Mean nearest-neighbour distance, density and density of states near the Fermi level of crystals of space group Im-3m

This table covers 7 crystals of space group Im-3m. Its columns give the mean nearest-neighbour distance, density and density of states near the Fermi level, computed with r2SCAN using GPAW 26.7.0. The mean atomic mass is the exception among the columns. It follows from the formula alone.

| crystal | mean atomic mass (u) | mean nearest-neighbour distance (Å) | density (g/cm³) | DOS within 0.2 eV of the Fermi level (states/eV per atom) |
|---|---|---|---|---|
| Si3Bi | 73.31 | 2.7521 | 5.8 | 0.5 |
| In4Ni3Ag | 92.90 | 2.7628 | 9.5 | 0.4 |
| NiHg4 | 172.21 | 2.6401 | 12.6 | 0.2 |
| Hg4Pt | 199.49 | 2.7294 | 13.2 | 0.2 |
| Ga4CoIr3 | 114.31 | 2.6001 | 14.0 | 0.3 |
| Ga4FeIr3 | 113.92 | 2.5923 | 14.1 | 0.2 |
| Ga4NiIr3 | 114.28 | 2.6019 | 14.0 | 0.5 |

Put the mean nearest-neighbour distance next to the density. Where the mean nearest-neighbour distance is larger, the density is mostly lower. In4Ni3Ag and Si3Bi break the pattern. The mean nearest-neighbour distance of In4Ni3Ag is larger: 2.7628 Å against 2.7521 Å. But its density is higher: 9.5 g/cm³ against 5.8 g/cm³. In4Ni3Ag has the largest mean nearest-neighbour distance here, 2.7628 Å. Ga4FeIr3 has the smallest, 2.5923 Å.